Crystals of space group Pmmm: mean nearest-neighbour distance, formation energy and density

We calculated the mean nearest-neighbour distance, formation energy and density of 15 crystals of space group Pmmm with PBEsol, using SIESTA, and list them in the table. The column with the mean atomic mass comes from the formula of each crystal, not from the calculations.

```
crystal	mean nearest-neighbour distance (Å)	formation energy (eV/atom)	density (g/cm³)	mean atomic mass (u)
HfNb3O8	2.03	-2.8832	6.80	48.77
SrCaCr2O5	2.03	-2.4701	4.86	34.63
Ba2ScCu3O7	2.06	-1.9426	6.30	47.87
Ba2YCu3O7	2.08	-1.9977	6.51	51.25
ZrHf2SnO8	2.08	-3.1109	7.68	57.91
Ba2LaCu3O7	2.10	-1.9680	6.72	55.09
Hf3WO8	2.15	-3.1150	11.22	70.61
SrCuSO	2.32	-1.2937	4.67	49.81
TiAl4CoNi2	2.50	-0.4740	5.38	41.51
Zn2NiPt	2.55	-0.4055	12.50	96.13
Ti3TaSi4	2.59	-0.5565	6.23	54.61
CoNiPdPt	2.60	-0.0032	13.63	104.78
NaLaSi4	2.61	-0.2590	3.63	45.71
NiCuPdSb	2.67	-0.0931	10.19	87.60
AuPd3Pt	2.74	-0.0302	15.73	142.26
```

On the whole, the formation energy is higher where the mean nearest-neighbour distance is larger, although the rule is not strict. Hf3WO8 and Ba2ScCu3O7 provide a counterexample. The mean nearest-neighbour distance of Hf3WO8 is larger (2.15 Å against 2.06 Å), but the formation energy of Hf3WO8 is lower (-3.1150 eV/atom against -1.9426 eV/atom). Calculations like these cannot confirm that every one of these crystals is obtainable, and a number of them exist only on paper.